Below are the mean nearest-neighbour distance and surface energy of 17 films with (10-10) faces. None of these numbers are measured. They come from PET-OMat-S calculations done in UPET.

<table>
<tr><th>crystal</th><th>crystal structure</th><th>film</th><th>mean nearest-neighbour distance (Å)</th><th>surface energy (J/m²)</th></tr>
<tr><td>GaInO3(10-10)</td><td>P6_3/mmc</td><td>5.8 Å</td><td>1.981</td><td>0.758</td></tr>
<tr><td>Ta2NbN3(10-10)</td><td>P-62m</td><td>13.5 Å</td><td>2.069</td><td>2.808</td></tr>
<tr><td>TaN(10-10)</td><td>P-62m</td><td>16.5 Å</td><td>2.088</td><td>2.122</td></tr>
<tr><td>YSc2N3(10-10)</td><td>P-3m1</td><td>8.5 Å</td><td>2.113</td><td>2.665</td></tr>
<tr><td>TiNbN2(10-10)</td><td>P-3m1</td><td>10.1 Å</td><td>2.118</td><td>1.502</td></tr>
<tr><td>WN(10-10)</td><td>NiAs type</td><td>4.9 Å</td><td>2.122</td><td>0.803</td></tr>
<tr><td>GaP(10-10)</td><td>wurtzite</td><td>10.0 Å</td><td>2.341</td><td>0.644</td></tr>
<tr><td>Ni2Ge(10-10)</td><td>P6_3/mmc</td><td>10.5 Å</td><td>2.378</td><td>1.596</td></tr>
<tr><td>CoNi(10-10)</td><td>R-3m</td><td>3.5 Å</td><td>2.388</td><td>2.434</td></tr>
<tr><td>ZnSe(10-10)</td><td>P6_3mc</td><td>3.5 Å</td><td>2.401</td><td>0.234</td></tr>
<tr><td>AcN(10-10)</td><td>wurtzite</td><td>14.7 Å</td><td>2.460</td><td>0.609</td></tr>
<tr><td>CoPt(10-10)</td><td>R-3m</td><td>6.2 Å</td><td>2.508</td><td>1.977</td></tr>
<tr><td>CoAg(10-10)</td><td>R-3m</td><td>6.3 Å</td><td>2.524</td><td>0.952</td></tr>
<tr><td>Os(10-10)</td><td>hcp</td><td>14.2 Å</td><td>2.674</td><td>3.257</td></tr>
<tr><td>KBiS2(10-10)</td><td>R-3m</td><td>10.8 Å</td><td>2.740</td><td>0.527</td></tr>
<tr><td>ZrTi2(10-10)</td><td>P6/mmm</td><td>16.1 Å</td><td>2.783</td><td>1.957</td></tr>
<tr><td>LaY(10-10)</td><td>R-3m</td><td>6.4 Å</td><td>3.409</td><td>0.769</td></tr>
</table>

I could not see any consistent connection between the surface energies and the mean nearest-neighbour distances in this set. With surface energies of 0.758 J/m² and 0.769 J/m², GaInO3(10-10) and LaY(10-10) are very close in surface energy. Their mean nearest-neighbour distances, 1.981 Å and 3.409 Å, are not. Of all the entries, Os(10-10) comes out with the highest surface energy (3.257 J/m²) and ZnSe(10-10) with the lowest (0.234 J/m²).